### Crystals of space group C2/m: volume per atom, formation energy and band gap

We ran HSE06 calculations in the unnamed code for 10 crystals of space group C2/m. The table shows the resulting volume per atom, formation energy and band gap.

```json
[
  {"crystal": "Mg2SiGeO6", "volume per atom (Å³)": 8.6, "formation energy (eV/atom)": -2.364, "band gap (eV)": 5.72},
  {"crystal": "Ca3V2O8", "volume per atom (Å³)": 13.1, "formation energy (eV/atom)": -2.915, "band gap (eV)": 5.17},
  {"crystal": "TaIr5", "volume per atom (Å³)": 14.5, "formation energy (eV/atom)": -0.448, "band gap (eV)": 0.00},
  {"crystal": "Ca3Nb2O8", "volume per atom (Å³)": 14.7, "formation energy (eV/atom)": -2.960, "band gap (eV)": 5.79},
  {"crystal": "TaPd5", "volume per atom (Å³)": 15.1, "formation energy (eV/atom)": -0.521, "band gap (eV)": 0.00},
  {"crystal": "PdPt3Si8", "volume per atom (Å³)": 15.7, "formation energy (eV/atom)": -0.444, "band gap (eV)": 0.00},
  {"crystal": "IrGe", "volume per atom (Å³)": 15.8, "formation energy (eV/atom)": -0.337, "band gap (eV)": 0.00},
  {"crystal": "Sn5PbS6", "volume per atom (Å³)": 24.7, "formation energy (eV/atom)": -0.383, "band gap (eV)": 0.00},
  {"crystal": "Ba2SrCaAg4Bi4", "volume per atom (Å³)": 31.0, "formation energy (eV/atom)": -0.739, "band gap (eV)": 0.00},
  {"crystal": "Na7Ag2P3", "volume per atom (Å³)": 37.1, "formation energy (eV/atom)": -0.250, "band gap (eV)": 0.98}
]
```

The highest formation energy is found for Na7Ag2P3 (-0.250 eV/atom), the lowest formation energy for Ca3Nb2O8 (-2.960 eV/atom). The volume per atom and the formation energy mostly go together: a larger volume per atom usually means a higher formation energy. Not all crystals follow this. Ba2SrCaAg4Bi4 has a larger volume per atom than PdPt3Si8, 31.0 Å³ against 15.7 Å³. Its formation energy, -0.739 eV/atom, is still lower than the -0.444 eV/atom of PdPt3Si8. TaIr5 and Ca3Nb2O8 have nearly the same volume per atom (14.5 Å³ and 14.7 Å³). Their formation energy differs clearly: -0.448 eV/atom against -2.960 eV/atom.